The table below lists the ionisation energy, band gap and electron affinity of 7 films that contain tellurium. I calculated all values with HSE06@PBE in GPAW. The crystal structures used here had already been relaxed with PBE.

| crystal | crystal structure | film | ionisation energy (eV) | band gap (eV) | electron affinity (eV) |
|---|---|---|---|---|---|
| Ge2SnTe3(010) | Cm | 4.3 Å | 4.86 | 1.0 | 3.90 |
| SnTe(110) | rock salt | 13.6 Å | 4.63 | 0.8 | 3.85 |
| Ge2TeS(010) | Cm | 8.1 Å | 5.26 | 1.5 | 3.80 |
| PbTe(110) | rock salt | 13.9 Å | 5.06 | 1.3 | 3.78 |
| Cd3TeSe2(11-20) | P3m1 | 4.5 Å | 6.16 | 2.6 | 3.55 |
| Pb2TeS(110) | P4/mmm | 6.3 Å | 4.74 | 1.3 | 3.44 |
| Li6TeO6(10-11) | R-3 | 5.0 Å | 6.07 | 4.3 | 1.77 |

As a tendency, the band gap and the ionisation energy rise together in this table. Pb2TeS(110) and Ge2SnTe3(010) go against this: with 1.3 eV against 1.0 eV, Pb2TeS(110) has the larger band gap, while its ionisation energy (4.74 eV) is lower than that of Ge2SnTe3(010) (4.86 eV). I find the largest band gap for Li6TeO6(10-11), 4.3 eV, and the smallest for SnTe(110), 0.8 eV.